Below are the defect formation energy, maximum shift of a host atom and outward shift of the neighbours of 8 point defects in crystals that contain hafnium. All values were calculated at the MACE-MPA-0 level with MACE 0.3.16.

| crystal | crystal structure | defect | defect formation energy (eV) | max. shift of a host atom (Å) | mean outward shift of neighbours (Å) |
|---|---|---|---|---|---|
| HfSnO4 | Cmmm | Sn-on-Hf antisite, cell of 24 atoms | 5.697 | 0.011 | 0.01 |
| HfTa3C4 | Pm-3m | Ta-on-Hf antisite, cell of 32 atoms | 0.969 | 0.020 | -0.02 |
| Zr2HfSiO8 | Cmmm | Zr-on-Hf antisite, cell of 48 atoms | 0.591 | 0.029 | 0.02 |
| Hf2SnC | P6_3/mmc | Sn-on-Hf antisite, cell of 32 atoms | 3.809 | 0.057 | 0.06 |
| Zr3Hf3Al2N2 | Amm2 | Al-on-Hf antisite (14-fold site), cell of 30 atoms | 1.746 | 0.205 | -0.04 |
| ZrHf3O8 | I-42m | O vacancy (next to 1 Hf and 1 Zr), cell of 23 atoms | 5.768 | 0.210 | 0.10 |
| HfTiO4 | I-4m2 | Hf vacancy, cell of 29 atoms | 15.850 | 0.291 | 0.17 |
| Hf4AlN3 | P6_3/mmc | Al-on-N antisite (site 1 of 2), cell of 48 atoms | 6.526 | 0.443 | 0.28 |

Crystals with a higher defect formation energy tend to have a larger outward shift of the neighbours as well, although the trend is not strict. This does not hold for the Al-on-Hf antisite in Zr3Hf3Al2N2 and the Zr-on-Hf antisite in Zr2HfSiO8. Although the defect formation energy of the Al-on-Hf antisite in Zr3Hf3Al2N2 is higher (1.746 eV compared with 0.591 eV), its outward shift of the neighbours is smaller (-0.04 Å compared with 0.02 Å). For the defects, which are neutral, the energies are referenced to the pure elements as the source and sink of atoms.